**Volume per atom, formation energy and band gap of crystals of space group R-3**

We ran r2SCAN calculations in VASP for 9 crystals of space group R-3. The table shows the resulting volume per atom, formation energy and band gap.

| crystal | volume per atom (Å³) | formation energy (eV/atom) | band gap (eV) |
|---|---|---|---|
| TiZnBr6 | 26.445 | −1.25 | 1.357 |
| TlMo6Te8 | 26.281 | −0.30 | 0.000 |
| Y3Pd4 | 20.628 | −0.96 | 0.000 |
| YScB2S6 | 20.607 | −1.34 | 2.051 |
| Ni3PtAs8 | 16.439 | −0.34 | 0.000 |
| CdPbO3 | 14.117 | −1.15 | 0.232 |
| CaMnC2O6 | 11.229 | −2.12 | 3.374 |
| Sc2MnFeO6 | 10.684 | −2.75 | 0.000 |
| LiAsO3 | 9.456 | −1.78 | 4.552 |

Crystals with a larger volume per atom mostly have a higher formation energy as well. An example against the trend: TiZnBr6 has a volume per atom of 26.445 Å³, Ni3PtAs8 one of 16.439 Å³. The formation energy of TiZnBr6 is −1.25 eV/atom, which is lower than −0.34 eV/atom for Ni3PtAs8. Averaged over the 4 crystals that contain oxygen, the volume per atom is 11.371 Å³. For the rest it is 22.080 Å³. Of all entries, TiZnBr6 has the largest volume per atom, 26.445 Å³. LiAsO3 has the smallest one, 9.456 Å³.